## Table of density of states near the Fermi level and outward shift of the neighbours for point defects in crystals that contain selenium

The table lists 14 point defects in crystals that contain selenium. For each one it gives the density of states near the Fermi level and outward shift of the neighbours. All values were calculated with r2SCAN+D3(BJ) in VASP.

```
crystal,crystal structure,defect,DOS within 0.4 eV of the Fermi level (states/eV per atom),mean outward shift of neighbours (Å)
Sn2TeSe2S,Pm,"Sn vacancy (next to 1 S, 3 Se and 2 Te), cell of 23 atoms",0.19,-0.11
PtSeS,P-3m1,"Pt vacancy, cell of 23 atoms",0.23,-0.03
PtTeSe,P3m1,"Te-on-Se antisite, cell of 27 atoms",0.30,0.02
TaMoSe2S2,R3m,"Ta-on-Mo antisite, cell of 24 atoms",0.44,0.02
Hf2TeSe2S,P3m1,"S-on-Hf antisite (next to 3 Se and 3 Te), cell of 24 atoms",0.11,0.02
TaW3Se8,Pmm2,"Ta-on-W antisite (site 3 of 3), cell of 24 atoms",0.39,0.03
NbMoSe4,P-6m2,"Mo vacancy, cell of 23 atoms",0.70,0.03
NbSe2,P6_3/mmc,"Nb vacancy, cell of 23 atoms",0.58,0.03
NbMoSe2S2,P3m1,"Nb vacancy, cell of 23 atoms",0.24,0.05
NbW2MoSe8,P-6m2,"Se-on-W antisite, cell of 36 atoms",0.28,0.14
NiTeSe,P3m1,"Se vacancy, cell of 26 atoms",0.49,0.18
TiMoTe2Se2,P3m1,"Te-on-Ti antisite, cell of 24 atoms",0.28,0.24
ZrTeSe,P3m1,"Se vacancy, cell of 26 atoms",0.33,0.35
TaSnSe4,P-3m1,"Se vacancy (next to 3 Ta), cell of 23 atoms",0.23,0.43
```

The Sn vacancy in Sn2TeSe2S has the smallest outward shift of the neighbours of all entries. The Se vacancy in TaSnSe4 has the largest outward shift of the neighbours. Plot outward shift of the neighbours against density of states near the Fermi level for these crystals. The points show no clear pattern. 5 crystals in the table contain sulfur. Their mean outward shift of the neighbours is -0.01 Å. For the others, the mean is 0.16 Å.